## Effective electron mass and bulk modulus of crystals that contain oxygen

The table lists the effective electron mass and bulk modulus of 6 crystals that contain oxygen, as calculated with r2SCAN+D3(BJ) in VASP.

| crystal | electron mass (mₑ) | bulk modulus (GPa) |
|---|---|---|
| Bi2O3 (Fd-3m) | 0.5 | 41 |
| Ag2C2SN2O (Pm) | 0.7 | 20 |
| BaSnO3 (cubic perovskite) | 0.2 | 168 |
| As2O3 (Fd-3m) | 1.3 | 14 |
| SrSnO3 (cubic perovskite) | 0.2 | 174 |
| MgO (rock salt) | 0.4 | 176 |

Where the bulk modulus is higher, the effective electron mass is, as a rule, smaller. An exception is formed by MgO and BaSnO3: the bulk modulus of MgO (176 GPa) is higher than that of BaSnO3 (168 GPa), yet its effective electron mass (0.4 mₑ) is larger than that of BaSnO3 (0.2 mₑ).